Below are the Young's modulus, density, volume per atom and elastic constant C44 of 16 crystals of space group I4/mmm. None of these numbers are measured. They come from PET-MAD-S 1.6 calculations done in UPET 0.3.1.

\begin{tabular}{lrrrr}
\hline
crystal & Young's modulus (GPa) & density (g/cm³) & volume per atom (Å³) & C44 (GPa) \\
\hline
Bi2TeO2 & 88.97 & 9.439 & 20.3 & 24 \\
Hg5Te4S & 49.47 & 9.413 & 27.3 & 19 \\
Na4MgTe2Br2 & 41.50 & 3.612 & 27.1 & 15 \\
Hf2NbMo2C5 & 344.48 & 10.324 & 11.3 & 92 \\
Nb7V & 40.16 & 8.242 & 17.7 & 7 \\
Cd2PbF6 & 77.71 & 7.037 & 14.3 & 21 \\
K3Na2Br5 & 26.24 & 2.887 & 32.4 & 7 \\
Ca2Sb & 69.13 & 3.567 & 31.3 & 27 \\
Nb7Mo & 57.10 & 8.657 & 17.9 & 13 \\
Ba3Hf2Te7 & 40.61 & 6.206 & 37.1 & 10 \\
Zr2NbMo2C5 & 339.41 & 7.583 & 11.5 & 98 \\
YSc2InAs4 & 101.62 & 5.475 & 22.5 & 31 \\
YSc2InP4 & 122.94 & 4.198 & 20.6 & 36 \\
Nb2W3 & 203.92 & 14.577 & 16.8 & 70 \\
YSc2InN4 & 299.99 & 5.769 & 12.6 & 127 \\
Sn3Te2S & 51.60 & 5.922 & 30.1 & 9 \\
\hline
\end{tabular}

In YSc2InN4 127 GPa, YSc2InP4 36 GPa, YSc2InAs4 31 GPa, where only one element moves down its group, the elastic constant C44 goes down at each step. On the whole, the Young's modulus rises along with the elastic constant C44: where the elastic constant C44 is higher, the Young's modulus is usually higher too.

The trend does not hold everywhere. Hg5Te4S has a higher elastic constant C44 than Nb7Mo (19 GPa vs. 13 GPa), and still its Young's modulus (49.47 GPa) is lower than that of Nb7Mo (57.10 GPa). Na4MgTe2Br2 and Sn3Te2S are another exception: Na4MgTe2Br2 has the higher elastic constant C44 of the two (15 GPa against 9 GPa), yet its Young's modulus is lower, at 41.50 GPa compared with 51.60 GPa for Sn3Te2S. Averaged over the 3 entries that contain molybdenum, the elastic constant C44 is 68 GPa, compared with 31 GPa for the remaining ones.